A table of volume per atom and formation energy for crystals that contain copper

Here we look at 10 crystals that contain copper. For each one, the table gives the volume per atom and formation energy as calculated with PBEsol using the unnamed plane-wave code.

| crystal | structure | volume per atom (Å³) | formation energy (eV/atom) |
|---|---|---|---|
| KY2CuS4 | Cmcm | 21.944 | -1.73 |
| Sc3CuO | Pm-3m | 15.720 | -1.33 |
| Co2CuBiO4 | C2/m | 11.219 | -0.86 |
| Ni3CuO4 | Fmmm | 9.851 | -0.82 |
| InCuSe2 | P3m1 | 24.015 | -0.35 |
| GaCuS2 | Pmn2_1 | 15.590 | -0.26 |
| AlCu | Pmma | 12.959 | -0.20 |
| LiCuAu2Se2 | P-6m2 | 16.411 | -0.11 |
| Al4Cu3 | C2/m | 13.635 | -0.10 |
| TaCu2 | Immm | 13.497 | 0.13 |

Comparing volume per atom and formation energy in this table, no clear relation between the two appears. Two crystals, Sc3CuO and GaCuS2, have nearly equal volume per atom (15.720 Å³, 15.590 Å³). Their formation energy, on the other hand, is clearly different: -1.33 eV/atom compared with -0.26 eV/atom.